Crystals of space group Cmcm: volume per atom and density

This table covers 8 crystals of space group Cmcm. The columns give volume per atom and density, calculated with r2SCAN in the unnamed code.

\begin{tabular}{lrr}
\hline
crystal & volume per atom (Å³) & density (g/cm³) \\
\hline
K & 77.1 & 0.8 \\
Si & 21.7 & 2.1 \\
TiSi2 & 14.2 & 4.1 \\
Al2O3 & 8.2 & 4.1 \\
InCl & 29.5 & 4.2 \\
ZrSi2 & 16.8 & 4.9 \\
HfSi2 & 16.2 & 8.0 \\
YAu & 23.8 & 10.0 \\
\hline
\end{tabular}

YAu has the highest density in the table, 10.0 g/cm³. The lowest density belongs to K, with 0.8 g/cm³. In this table, the volume per atom does not follow the density in any clear way. Mean atomic mass (u) divided by volume per atom (Å³) gives the density. A factor of 1.6605 turns this into g/cm³. Going down the group, the density rises steadily: TiSi2 4.1 g/cm³, ZrSi2 4.9 g/cm³, HfSi2 8.0 g/cm³.